Computed lattice parameter a and bulk modulus of selected crystals of space group P-6m2 that contain nitrogen

Listed below are the calculated lattice parameter a and bulk modulus of 6 crystals of space group P-6m2 that contain nitrogen. The calculations were done with PBE+D3(BJ) in VASP 6.6.1.

| crystal | a (Å) | bulk modulus (GPa) |
|---|---|---|
| GaBSbN | 3.5124 | 65 |
| AlBPN | 3.1608 | 87 |
| GaBAsN | 3.2922 | 74 |
| B4PN3 | 2.7217 | 105 |
| AlBAsN | 3.2540 | 81 |
| AlPN2 | 3.1424 | 101 |

When the crystals are sorted by lattice parameter a, they appear in the opposite order to that obtained by sorting them by bulk modulus, without exception. The mean bulk modulus is 98 GPa for the 3 crystals that contain phosphorus and 73 GPa for all other entries. Of all entries, B4PN3 shows the highest bulk modulus, at 105 GPa, while GaBSbN shows the lowest bulk modulus, at 65 GPa.